Calculated minimum optical phonon frequency, effective electron mass and minimum direct gap of crystals that contain carbon

I used tblite 0.8.0 with GFN1-xTB to calculate the minimum optical phonon frequency, effective electron mass and minimum direct gap of 10 crystals that contain carbon. The table collects the results.

```
crystal  structure  min. optical phonon at Γ (cm⁻¹)  electron mass (mₑ)  minimum direct gap (eV)
GeSnC14      P-4m2                            189.4               0.540                    3.692
Si5SnC6         R3                            160.2               0.622                    2.970
Si3PbC4       Pmm2                            125.7               0.389                    2.319
Si4SnC7        P-6                           −133.5               0.252                    0.714
Si4PbC5        I-4                            160.2               0.414                    2.560
SiC       P6_3/mmc                             43.3               0.648                    1.621
Si5CN8         I-4                            238.0               1.000                    3.190
Si7PbC8      F-43m                            125.3               0.466                    1.835
HfSi3C4       Amm2                            104.7               0.625                    1.318
TiSi3C4        R3m                            112.4               2.204                    0.993
```

The minimum direct gap of GeSnC14, 3.692 eV, is the largest in the table, and that of Si4SnC7, 0.714 eV, is the smallest. Crystals with a larger minimum direct gap mostly have a higher minimum optical phonon frequency as well. One deviation concerns SiC and TiSi3C4: with 1.621 eV against 0.993 eV, SiC has the larger minimum direct gap, yet its minimum optical phonon frequency, 43.3 cm⁻¹, is lower than the 112.4 cm⁻¹ of TiSi3C4. Negative entries in the frequency column are imaginary frequencies written with a minus sign. They show that the structure as listed is not stable.